**A survey of mean nearest-neighbour distance, elastic constant C13, elastic constant C44 and Young's modulus in crystals of space group P4/mmm**

Here we compare 10 crystals of space group P4/mmm in terms of their mean nearest-neighbour distance, elastic constant C13, elastic constant C44 and Young's modulus. The values were computed with PBEsol, using VASP 6.6.1.

| crystal | mean nearest-neighbour distance (Å) | C13 (GPa) | C44 (GPa) | Young's modulus (GPa) |
|---|---|---|---|---|
| CdHgTeS | 2.86 | 47.73 | 20 | 67 |
| CsZn4AsN2 | 2.31 | 23.57 | 12 | 67 |
| AgAu2N | 2.11 | 51.07 | 10 | 73 |
| CoNiSi2 | 2.39 | 195.84 | 72 | 126 |
| Ti2Al5Mo | 2.74 | 84.87 | 97 | 173 |
| Mn2NiPt | 2.60 | 158.26 | 118 | 188 |
| NiRuSi2 | 2.45 | 182.92 | 88 | 219 |
| Ca2ZrTiO6 | 2.12 | 84.82 | 76 | 245 |
| Ta3Ru2W | 2.72 | 189.05 | 98 | 252 |
| TaCo6W | 2.50 | 211.65 | 199 | 410 |

In this set, no crystal exceeds TaCo6W in elastic constant C13 (211.65 GPa), and none falls below CsZn4AsN2 (23.57 GPa). The elastic constant C13 and the Young's modulus broadly go together: where the elastic constant C13 is higher, the Young's modulus is usually higher as well.

The tendency breaks down for CoNiSi2 and Ca2ZrTiO6: CoNiSi2 has the higher elastic constant C13 of the two (195.84 GPa against 84.82 GPa), yet its Young's modulus (126 GPa) is lower than that of Ca2ZrTiO6 (245 GPa). Averaged over the 3 crystals that contain nickel, the elastic constant C13 is 179.01 GPa, compared with 98.97 GPa for the remaining ones.